Listed here are 13 films with (10-10) faces that contain aluminium with their surface energy, mean nearest-neighbour distance and work function, all calculated at the PBE level using Quantum ESPRESSO 7.5.

| crystal | crystal structure | film | surface energy (J/m²) | mean nearest-neighbour distance (Å) | work function (eV) |
|---|---|---|---|---|---|
| Al(10-10) | P6_3/mmc | 12.4 Å | 0.8 | 2.82 | 4.059 |
| ZrAl2(10-10) | P6_3/mmc | 13.7 Å | 1.7 | 2.76 | 3.812 |
| TiAl(10-10) | P-3m1 | 10.2 Å | 1.5 | 2.75 | 4.034 |
| AlAg(10-10) | P-3m1 | 10.3 Å | 0.7 | 2.73 | 4.343 |
| Al2Si(10-10) | CdI2 type | 7.4 Å | 0.8 | 2.68 | 4.144 |
| NbAl2Ru3(10-10) | P-3m1 | 11.3 Å | 2.5 | 2.59 | 4.370 |
| Al3Pt2(10-10) | P-3m1 | 7.3 Å | 1.8 | 2.48 | 4.603 |
| Al3Cu2(10-10) | P-3m1 | 10.8 Å | 1.4 | 2.48 | 4.553 |
| AlCo(10-10) | R-3m | 5.5 Å | 1.7 | 2.40 | 4.232 |
| Al2InN3(10-10) | P-3m1 | 10.5 Å | 2.7 | 1.97 | 4.492 |
| Al2PN(10-10) | R-3m | 5.5 Å | 0.3 | 1.96 | 4.649 |
| YAl2N3(10-10) | P-3m1 | 5.4 Å | 2.6 | 1.89 | 4.314 |
| LiAlO2(10-10) | R-3m | 8.2 Å | 3.3 | 1.87 | 5.993 |

At the top end, LiAlO2(10-10) reaches a work function of 5.993 eV, and at the bottom end ZrAl2(10-10) has 3.812 eV. In most cases a crystal with a larger work function has a smaller mean nearest-neighbour distance. Compare Al3Pt2(10-10) and YAl2N3(10-10): 4.603 eV against 4.314 eV for the work function, but 2.48 Å against 1.89 Å for the mean nearest-neighbour distance, so the mean nearest-neighbour distance of Al3Pt2(10-10) is larger despite its larger work function. The work function hardly separates Al3Cu2(10-10) (4.553 eV) from Al2InN3(10-10) (4.492 eV), yet their mean nearest-neighbour distances are 2.48 Å and 1.97 Å.